Listed here are 13 crystals of space group P3m1 that contain germanium together with their elastic constant C33 and mean nearest-neighbour distance, each obtained from an r2SCAN calculation in the unnamed plane-wave code.

| crystal | C33 (GPa) | mean nearest-neighbour distance (Å) |
|---|---|---|
| GeSnPb4 | 58.33 | 2.848 |
| TiMoGe | 219.53 | 2.608 |
| Ge11Pb | 151.11 | 2.486 |
| Ge11Sn | 160.60 | 2.479 |
| Si2Ge3Sn | 161.49 | 2.433 |
| Si4GeSn | 173.10 | 2.407 |
| Si7Ge5 | 208.80 | 2.384 |
| Si3Ge | 216.30 | 2.371 |
| Si5Ge | 199.34 | 2.362 |
| GePbC2 | 333.70 | 2.048 |
| GeC | 471.81 | 1.976 |
| Si7GeC8 | 560.62 | 1.891 |
| MgGeN2 | 291.32 | 1.872 |

As a rule, though with some exceptions, the crystals with the larger mean nearest-neighbour distances have the lower elastic constants C33. For TiMoGe (mean nearest-neighbour distance 2.608 Å, elastic constant C33 219.53 GPa) and Si4GeSn (mean nearest-neighbour distance 2.407 Å, elastic constant C33 173.10 GPa), the tendency fails: the larger mean nearest-neighbour distance belongs to TiMoGe, yet its elastic constant C33 is higher.